The table lists the density and volume per atom of 9 elemental crystals, calculated with revPBE in the unnamed code.

```
crystal  structure  density (g/cm³)  volume per atom (Å³)
In        P6_3/mmc              6.7                 28.44
Cs           Pm-3n              1.7                130.14
In             bcc              6.6                 28.79
Al             fcc              2.7                 16.75
Nb            Fddd              8.2                 18.71
Sb             fcc              7.2                 27.89
Si             hcp              3.2                 14.52
Be             bcc              1.9                  8.00
Re         diamond             13.6                 22.79
```

The volume per atom and the density show no clear relation in this table. The relation used throughout is density = mean atomic mass / volume per atom, with mass in u and volume in Å³, and a factor of 1.6605 to obtain g/cm³. Among these crystals, the volume per atom is largest for Cs (130.14 Å³) and smallest for Be (8.00 Å³).